For 17 crystals of three elements, the density, volume per atom and minimum direct gap were calculated with r2SCAN+D3(BJ)-ATM using the unnamed code, and the results are collected in the table. No calculation was needed for the mean atomic mass, which followed from the formula.

```json
[
  {"crystal": "Si3SnO8", "structure": "Cmmm", "density (g/cm³)": 5.2, "volume per atom (Å³)": 8.753, "mean atomic mass (u)": 28, "minimum direct gap (eV)": 4.416},
  {"crystal": "TiSi3O8", "structure": "Cmmm", "density (g/cm³)": 4.3, "volume per atom (Å³)": 8.387, "mean atomic mass (u)": 22, "minimum direct gap (eV)": 2.233},
  {"crystal": "Ca2NCl", "structure": "R-3m", "density (g/cm³)": 2.9, "volume per atom (Å³)": 18.662, "mean atomic mass (u)": 32, "minimum direct gap (eV)": 2.683},
  {"crystal": "LaLuS3", "structure": "Pnma", "density (g/cm³)": 5.7, "volume per atom (Å³)": 24.063, "mean atomic mass (u)": 82, "minimum direct gap (eV)": 2.611},
  {"crystal": "ZrSiO4", "structure": "F-43m", "density (g/cm³)": 2.2, "volume per atom (Å³)": 23.262, "mean atomic mass (u)": 31, "minimum direct gap (eV)": 5.448},
  {"crystal": "BaZrO3", "structure": "cubic perovskite", "density (g/cm³)": 6.2, "volume per atom (Å³)": 14.783, "mean atomic mass (u)": 55, "minimum direct gap (eV)": 3.968},
  {"crystal": "AlCuS2", "structure": "P6_3/mmc", "density (g/cm³)": 3.5, "volume per atom (Å³)": 18.271, "mean atomic mass (u)": 39, "minimum direct gap (eV)": 1.949},
  {"crystal": "CuBiCl4", "structure": "C2/m", "density (g/cm³)": 4.5, "volume per atom (Å³)": 25.522, "mean atomic mass (u)": 69, "minimum direct gap (eV)": 0.862},
  {"crystal": "ScBN2", "structure": "R-3m", "density (g/cm³)": 4.2, "volume per atom (Å³)": 8.299, "mean atomic mass (u)": 21, "minimum direct gap (eV)": 2.481},
  {"crystal": "MgGeO3", "structure": "R-3", "density (g/cm³)": 5.0, "volume per atom (Å³)": 9.631, "mean atomic mass (u)": 29, "minimum direct gap (eV)": 5.056},
  {"crystal": "ZnCdSe2", "structure": "P-4m2", "density (g/cm³)": 5.5, "volume per atom (Å³)": 25.325, "mean atomic mass (u)": 84, "minimum direct gap (eV)": 1.339},
  {"crystal": "MgSnO3", "structure": "R-3", "density (g/cm³)": 5.7, "volume per atom (Å³)": 11.203, "mean atomic mass (u)": 38, "minimum direct gap (eV)": 3.780},
  {"crystal": "H3CF", "structure": "P2_1/c", "density (g/cm³)": 1.3, "volume per atom (Å³)": 8.943, "mean atomic mass (u)": 7, "minimum direct gap (eV)": 7.794},
  {"crystal": "GaInS3", "structure": "R32", "density (g/cm³)": 4.7, "volume per atom (Å³)": 19.998, "mean atomic mass (u)": 56, "minimum direct gap (eV)": 1.199},
  {"crystal": "ScAlN2", "structure": "P4/mmm", "density (g/cm³)": 4.2, "volume per atom (Å³)": 9.937, "mean atomic mass (u)": 25, "minimum direct gap (eV)": 1.116},
  {"crystal": "Zn3BeS4", "structure": "P-43m", "density (g/cm³)": 3.8, "volume per atom (Å³)": 17.992, "mean atomic mass (u)": 42, "minimum direct gap (eV)": 3.451},
  {"crystal": "RbScO2", "structure": "P6_3/mmc", "density (g/cm³)": 4.1, "volume per atom (Å³)": 16.331, "mean atomic mass (u)": 41, "minimum direct gap (eV)": 1.779}
]
```

The volume per atom ranged from 8.299 Å³ for ScBN2 to 25.522 Å³ for CuBiCl4, so these two crystals had the smallest and the largest volume per atom in the set. A higher mean atomic mass tended to go with a larger volume per atom in this set. Against this tendency, BaZrO3 had a higher mean atomic mass than ZrSiO4 (55 u against 31 u) but a volume per atom that was smaller (14.783 Å³ against 23.262 Å³).